Films that contain oxygen: band gap, electron affinity and ionisation energy

For 7 films that contain oxygen, the band gap, electron affinity and ionisation energy were calculated with r2SCAN, using the unnamed code, and are given in the following table. The crystal structures had previously been relaxed with LDA.

| crystal | crystal structure | film | band gap (eV) | electron affinity (eV) | ionisation energy (eV) |
|---|---|---|---|---|---|
| Cd3NiO4(10-10) | – | 12 Å, Ni at the surface | 0.27 | 5.3 | 5.56 |
| TiVO4(010) | Cmmm | 6.4 Å | 0.35 | 5.0 | 5.37 |
| MnO2(100) | – | 9 Å, O at the surface | 0.39 | 6.8 | 7.20 |
| CdO(10-10) | wurtzite | 12.4 Å | 0.44 | 5.2 | 5.67 |
| MgCd3O4(10-10) | – | 12 Å, Mg at the surface | 0.86 | 4.4 | 5.31 |
| Ga2O3(001) | C2/m | 5.6 Å | 2.19 | 4.9 | 7.07 |
| MgSiO3(11-20) | R-3 | 7.1 Å | 4.34 | 2.6 | 6.94 |

- The largest electron affinity in the table belongs to MnO2(100), with 6.8 eV, and the smallest to MgSiO3(11-20), with 2.6 eV.
- A larger electron affinity goes, as a rule, with a smaller band gap.
- The tendency does not hold for MnO2(100) and Cd3NiO4(10-10). With an electron affinity of 6.8 eV, MnO2(100) exceeds Cd3NiO4(10-10) (5.3 eV), but the band gap of MnO2(100), 0.39 eV, is larger than that of Cd3NiO4(10-10), 0.27 eV.